Minimum direct gap, ionisation energy and electron affinity of sheets that contain tellurium, computed values

All minimum direct gap, ionisation energy and electron affinity values for the 8 sheets that contain tellurium below were calculated in CP2K at the PBE+D3 level. The crystal structures used here had been relaxed beforehand with PBE+D3(BJ).

```
crystal                       form  minimum direct gap (eV)  ionisation energy (eV)  electron affinity (eV)
GaTe                      3 layers                    1.050                    4.66                     4.2
Ga2TeSe                   4 layers                    0.668                    4.67                     4.0
BiSb3Te6                  2 layers                    0.468                    4.74                     4.3
InTe          parallel, Te over In                    1.068                    5.04                     4.0
Bi4Te5Se              single layer                    1.264                    5.24                     4.3
Bi2Te3                single layer                    1.300                    5.25                     4.2
In2Sb2Te3Se3              2 layers                    0.507                    5.36                     5.0
Bi2Sb4Te3Se6          single layer                    1.103                    5.42                     4.6
```

Of all the crystals in the table, Bi2Sb4Te3Se6 shows the highest ionisation energy (5.42 eV) and GaTe the lowest (4.66 eV). The ionisation energy and the electron affinity tend to rise together: where the ionisation energy is higher, the electron affinity is mostly larger too. InTe and GaTe go against this: InTe has the higher ionisation energy of the two (5.04 eV against 4.66 eV), yet its electron affinity is smaller (4.0 eV against 4.2 eV).